### Point defects in crystals that contain sulfur: calculated distance to the site's neighbours, gap between filled and empty levels and change in volume per atom

We collect here the distance to the site's neighbours, gap between filled and empty levels and change in volume per atom of 8 point defects in crystals that contain sulfur. Each value was computed with r2SCAN0 using the unnamed plane-wave code.

<table>
<tr><th>crystal</th><th>crystal structure</th><th>defect</th><th>mean distance to neighbours (Å)</th><th>gap between filled and empty levels (eV)</th><th>change in volume (%)</th></tr>
<tr><td>Cu2HgGeS4</td><td>Pmn2_1</td><td>Si-doped, cell of 32 atoms</td><td>2.1366</td><td>2.289</td><td>−0.8</td></tr>
<tr><td>CdCu2SiS4</td><td>Pmn2_1</td><td>Ge-doped, cell of 32 atoms</td><td>2.2134</td><td>3.166</td><td>0.8</td></tr>
<tr><td>LaGaS2O</td><td>Pbcm</td><td>P-doped, cell of 40 atoms</td><td>2.2526</td><td>2.028</td><td>3.6</td></tr>
<tr><td>Cu2ZnSnS4</td><td>I-4</td><td>Ru-doped, cell of 40 atoms</td><td>2.3393</td><td>1.836</td><td>−0.1</td></tr>
<tr><td>Ag3SO4F</td><td>P-43m</td><td>Na-doped, cell of 36 atoms</td><td>2.3921</td><td>3.770</td><td>−0.8</td></tr>
<tr><td>AlAgS2</td><td>P3m1</td><td>25% Se</td><td>2.4808</td><td>3.221</td><td>4.0</td></tr>
<tr><td>ZnS</td><td>P6_3mc</td><td>Hg-doped, cell of 32 atoms</td><td>2.4966</td><td>4.048</td><td>1.7</td></tr>
<tr><td>CdS</td><td>wurtzite</td><td>Ca-doped, cell of 36 atoms</td><td>2.6827</td><td>3.266</td><td>1.2</td></tr>
</table>

Hg-doped ZnS shows the largest gap between filled and empty levels in the table, with 4.048 eV. Ru-doped Cu2ZnSnS4 lies at the other end, with 1.836 eV. The data show a tendency for the gap between filled and empty levels and the distance to the site's neighbours to move together. A crystal with a larger gap between filled and empty levels mostly has a larger distance to the site's neighbours. One exception concerns Si-doped Cu2HgGeS4 and Ru-doped Cu2ZnSnS4. Of the two, Si-doped Cu2HgGeS4 has the larger gap between filled and empty levels, at 2.289 eV compared with 1.836 eV. Its distance to the site's neighbours of 2.1366 Å is nevertheless smaller than the 2.3393 Å found for Ru-doped Cu2ZnSnS4. The mean gap between filled and empty levels is 2.430 eV over the 3 crystals that contain copper. Over all other crystals it is 3.267 eV.